Below are 17 point defects in crystals that contain phosphorus with their outward shift of the neighbours and density of states near the Fermi level. The values come from calculations with PBE, run in VASP.

| crystal | crystal structure | defect | mean outward shift of neighbours (Å) | DOS within 0.4 eV of the Fermi level (states/eV per atom) |
|---|---|---|---|---|
| CaCo2P2 | I4/mmm | P vacancy, cell of 24 atoms | 0.12 | 0.68 |
| CaFe2AsP | I4mm | Fe vacancy, cell of 24 atoms | −0.12 | 0.64 |
| Na2Re2AsP | P4mm | As vacancy, +3% biaxial strain in the (001) plane, cell of 23 atoms | −0.28 | 0.60 |
| LaNi2P2 | I4/mmm | La vacancy, cell of 24 atoms | −0.01 | 0.57 |
| AlIn2P3 | P-3m1 | In vacancy, cell of 23 atoms | 0.06 | 0.55 |
| CuSi2P3 | P3m1 | Cu vacancy, cell of 23 atoms | −0.21 | 0.37 |
| TaNbWP3 | P3m1 | Nb-on-Ta antisite, cell of 24 atoms | 0.00 | 0.35 |
| WP2 | Cmc2_1 | P vacancy (5-fold site), cell of 35 atoms | 0.13 | 0.34 |
| ZnPt5P | P4/mmm | Zn-on-Pt antisite (12-fold site), cell of 28 atoms | −0.02 | 0.30 |
| Hf2PN | R-3m | Hf vacancy, cell of 27 atoms | 0.13 | 0.28 |
| LiCu2P2 | I4/mmm | Cu-on-P antisite, cell of 25 atoms | 0.09 | 0.27 |
| ZnSnAsP | R3m | Zn-on-Sn antisite, cell of 28 atoms | −0.14 | 0.22 |
| AlGaSbP | R3m | P vacancy, cell of 27 atoms | −0.53 | 0.22 |
| AlGa2Sb2P | P3m1 | Sb vacancy (next to 3 Al and 1 Ga), cell of 23 atoms | −0.19 | 0.18 |
| In3AsPN | P3m1 | P-on-N antisite, cell of 24 atoms | 0.24 | 0.10 |
| Ga2SbP | R3m | Sb-on-P antisite, cell of 28 atoms | 0.21 | 0.05 |
| GaB5PN5 | P3m1 | N-on-P antisite, cell of 48 atoms | −0.19 | 0.01 |

The outward shift of the neighbours ranges from −0.53 Å for the P vacancy in AlGaSbP to 0.24 Å for the P-on-N antisite in In3AsPN. There is no clear link between the outward shift of the neighbours and the density of states near the Fermi level here. The mean outward shift of the neighbours is −0.22 Å for the crystals that contain aluminium. There are 3 of them. The mean for all other crystals is 0.00 Å.